Calculated band gaps of crystals of space group Pmm2 that contain selenium

Using Quantum ESPRESSO with PBEsol, we calculated the band gaps of 10 crystals of space group Pmm2 that contain selenium. Here are the numbers. All calculations start from structures relaxed with PBE. The mean atomic mass needs no calculation of this kind, since the formula fixes it.

| crystal | mean atomic mass (u) | band gap (eV) |
|---|---|---|
| Sn2Pb2TeSeS2 | 115.31 | 0.0 |
| Hg2Sn2TeSeS2 | 113.66 | 0.0 |
| CsTiSeO | 68.94 | 0.0 |
| MgHgTeSe | 107.87 | 0.3 |
| Y2InTlSe2O2 | 85.87 | 0.3 |
| Pb2SeS | 131.36 | 0.4 |
| Zn2Cd2Te3Se | 102.17 | 0.5 |
| Pb8Te3Se3S2 | 146.34 | 0.5 |
| Mg2Cd2Te3Se | 91.90 | 1.1 |
| Mg2Zn2Te3Se | 80.14 | 1.2 |

If we take only the 3 crystals that contain magnesium, the mean band gap is 0.9 eV. For the rest it is 0.2 eV. We see no clear link between the mean atomic mass and the band gap for these crystals.